Table of mean nearest-neighbour distance and density for crystals that contain bismuth

The table lists mean nearest-neighbour distance and density for 12 crystals that contain bismuth, calculated at the MACE-MPA-0 level with MACE 0.3.16. Unlike the other columns, the mean atomic mass follows directly from the formula.

```
crystal     structure  mean nearest-neighbour distance (Å)  density (g/cm³)  mean atomic mass (u)
Sc2Al3BiO9       Cmmm                                1.939              5.6                    35
Li2NbBiO6        Amm2                                1.956              4.4                    41
NaTi2BiO6        C2/m                                1.959              4.4                    42
BiPO4            Cmcm                                1.695              6.1                    51
NaZr2BiO6        P4mm                                2.125              5.6                    51
NaSn2BiO6        C2/m                                2.074              5.5                    57
Li4Ag2BiSb      P-4m2                                2.900              6.3                    72
Ga4BiP3         P-43m                                2.466              5.1                    73
Sr2NbBiSe6     P4/mmm                                2.822              5.1                    95
TiMnBiAs         P3m1                                2.639              8.0                    97
GeBiSbTe4         R3m                                3.007              6.9                   131
GaBiTe3          C2/m                                2.867              6.9                   132
```

Among these crystals, the largest mean nearest-neighbour distance belongs to GeBiSbTe4 and the smallest mean nearest-neighbour distance to BiPO4. The mean nearest-neighbour distance tends to follow the mean atomic mass: a higher mean atomic mass usually comes with a larger mean nearest-neighbour distance. Compare TiMnBiAs with Li4Ag2BiSb: the mean atomic mass is 97 u against 72 u, while the mean nearest-neighbour distance is 2.639 Å against 2.900 Å, so the mean nearest-neighbour distance of TiMnBiAs is smaller despite its higher mean atomic mass.